### Maximum zone-centre phonon frequency without LO shift, minimum optical phonon frequency and elastic constant C33 of crystals that contain iron

The table below lists the maximum zone-centre phonon frequency without LO shift, minimum optical phonon frequency and elastic constant C33 of 13 crystals that contain iron, calculated with MACE-MPA-0 in MACE 0.3.16.

| crystal | max. phonon at Γ, no LO shift (cm⁻¹) | min. optical phonon at Γ (cm⁻¹) | C33 (GPa) |
|---|---|---|---|
| Ti2FePt3 (R-3m) | 335 | -61.4 | 326.91 |
| KFe2BiAs (I4mm) | 230 | 46.9 | 43.10 |
| Fe3Co3Ni4 (P4mm) | 254 | 65.6 | 321.11 |
| Mn2Fe3CoNi4 (P4mm) | 253 | 66.8 | 249.98 |
| VFe2N3 (P3m1) | 443 | 68.0 | 149.07 |
| Fe3Co2Pt7 (P-4m2) | 204 | 69.1 | 344.11 |
| Fe3GeSn (R3m) | 225 | 78.0 | 154.22 |
| Fe3Co2Pd7 (P-4m2) | 212 | 81.9 | 243.82 |
| FeNi3Pd2 (P4mm) | 243 | 88.9 | 216.75 |
| FeNi3Ir3Ge (P4mm) | 222 | 94.2 | 293.21 |
| MnFeNiPt (P4/mmm) | 259 | 103.1 | 312.62 |
| MnFe2Ni9 (P4/mmm) | 268 | 109.0 | 293.06 |
| FeCoNi2 (P4mm) | 248 | 122.8 | 277.15 |

No clear relation between the elastic constant C33 and the maximum zone-centre phonon frequency without LO shift was found in this table. A mean elastic constant C33 of 327.88 GPa was found for the 3 crystals that contain platinum, compared with 224.15 GPa for the remainder. The highest elastic constant C33 in the table belonged to Fe3Co2Pt7, at 344.11 GPa, and the lowest to KFe2BiAs, at 43.10 GPa. Negative entries in the phonon frequency table represented imaginary frequencies, which showed that the structure was not stable in this form.